### Mean nearest-neighbour distance, ionisation energy and electron affinity across films with (100) faces

The table lists the mean nearest-neighbour distance, ionisation energy and electron affinity of 11 films with (100) faces, calculated with PBE in VASP 6.6.1.

| crystal | crystal structure | film | mean nearest-neighbour distance (Å) | ionisation energy (eV) | electron affinity (eV) |
|---|---|---|---|---|---|
| SnSiO4(100) | C2 | 9.9 Å | 1.7402 | 6.9 | 6.9 |
| GaIn2N3(100) | I-4m2 | 6.9 Å | 2.0370 | 5.4 | 4.7 |
| TiO2(100) | C2/m | 11.8 Å | 1.8500 | 7.5 | 4.7 |
| NbVO4(100) | I-4m2 | 3.9 Å | 1.8964 | 4.7 | 4.7 |
| ZnHg2Te3(100) | Imm2 | 9.1 Å | 2.7045 | 5.1 | 4.2 |
| LuInO3(100) | C2/m | 17.5 Å | 2.1489 | 6.2 | 4.2 |
| In5Sb4As(100) | I-4m2 | 9.3 Å | 2.8046 | 4.6 | 4.0 |
| Al2GaSb2As(100) | Imm2 | 8.6 Å | 2.5456 | 4.9 | 4.0 |
| MgZn4Te4Se(100) | Imm2 | 8.7 Å | 2.5959 | 5.4 | 3.7 |
| MgSiO3(100) | C2/m | 10.4 Å | 1.7849 | 6.5 | 3.5 |
| ZrSiO4(100) | I-4m2 | 7.5 Å | 1.8102 | 5.8 | 2.7 |

SnSiO4(100) shows the smallest mean nearest-neighbour distance, 1.7402 Å, and In5Sb4As(100) the largest, 2.8046 Å. The table shows a tendency for the mean nearest-neighbour distance to decrease as the ionisation energy increases. MgZn4Te4Se(100) and NbVO4(100) go against this tendency: MgZn4Te4Se(100) has the higher ionisation energy (5.4 eV against 4.7 eV), yet its mean nearest-neighbour distance is larger (2.5959 Å against 1.8964 Å). A further counterexample comes from TiO2(100) and MgSiO3(100). The ionisation energy of TiO2(100) (7.5 eV) exceeds that of MgSiO3(100) (6.5 eV), yet TiO2(100) has a mean nearest-neighbour distance of 1.8500 Å, which is larger than the 1.7849 Å of MgSiO3(100).